For 11 crystals that contain molybdenum we collect here the band gap and maximum lasting d-shell moment, obtained from calculations with PBEsol+DMFT in w2dynamics 1.1.5 on the bands of Quantum ESPRESSO 7.5. Before these calculations, all structures were relaxed with r2SCAN+D3(BJ). DMFT describes the paramagnet at 600 K.

```
crystal,structure,band gap (eV),max. lasting moment of a d shell (μB)
TaMoS4,P-3m1,0.00,0.0
MoSeS,R3m,0.83,0.0
WMoSe2S2,P3m1,0.85,0.0
WMo3Se8,Imm2,0.89,0.0
WMo3S8,Imm2,0.87,0.0
TiMoSe2S2,P3m1,0.00,0.1
WMo2S6,P-6m2,0.86,0.0
WMo3SeS7,Cm,0.90,0.0
WMo3Se6S2,Cm,0.87,0.0
NbW2MoS8,Pmm2,0.00,0.1
MoTe2,P2_1/m,0.00,0.1
```

Crystals with a larger maximum lasting d-shell moment mostly show a smaller band gap, even if a few do not follow this pattern.